# Volume per atom and minimum optical phonon frequency of crystals of space group R-3m

The volume per atom and minimum optical phonon frequency given here for 9 crystals of space group R-3m are results of LDA calculations run in VASP 6.6.1.

```
crystal   volume per atom (Å³)  min. optical phonon at Γ (cm⁻¹)
RbKSn2O3                20.814                              −95
Tl2ICl                  33.709                               41
RbScO2                  13.934                               97
LiAlSe2                 17.899                              111
GaCuO2                  10.608                              132
TiWC2                    9.880                              135
KScO2                   13.006                              135
NaInO2                  11.955                              157
SiC                     10.779                              193
```

SiC has the highest minimum optical phonon frequency in the set, 193 cm⁻¹, while RbKSn2O3 has the lowest minimum optical phonon frequency, −95 cm⁻¹. Crystals with a higher minimum optical phonon frequency tend to have a smaller volume per atom. NaInO2 has a higher minimum optical phonon frequency than GaCuO2, 157 cm⁻¹ against 132 cm⁻¹. Its volume per atom is nevertheless larger, 11.955 Å³ against 10.608 Å³. The tendency likewise fails for SiC and TiWC2. With 193 cm⁻¹, SiC exceeds TiWC2 (135 cm⁻¹) in minimum optical phonon frequency, yet the volume per atom of SiC (10.779 Å³) is larger than that of TiWC2 (9.880 Å³). In the table of phonon frequencies, imaginary modes are listed as negative numbers. Such modes indicate that the structure is unstable in the given form.